**Crystals that contain hafnium compared by band gaps**

This entry covers 6 crystals that contain hafnium. Their band gaps come from PBEsol0 calculations run in the unnamed code. All calculations start from structures that had already been relaxed with r2SCAN. Keep in mind that the mean atomic mass comes straight from the formula, not from the calculations.

| crystal | structure | mean atomic mass (u) | band gap (eV) |
|---|---|---|---|
| HfTi2Pb3O9 | Cmmm | 69.32 | 4.00 |
| ZrHf3O8 | I-42m | 62.89 | 6.84 |
| ZrHf3O8 | Amm2 | 62.89 | 6.79 |
| ZrHf3O8 | P-1 | 62.89 | 6.82 |
| ZrHf3O8 | Pmm2 | 62.89 | 6.82 |
| HfSnO4 | Pmma | 60.20 | 5.37 |

Knowing the mean atomic mass of a crystal in this table tells you little about its band gap. The band gap ranges from 4.00 eV for HfTi2Pb3O9 up to 6.84 eV for ZrHf3O8 (I-42m).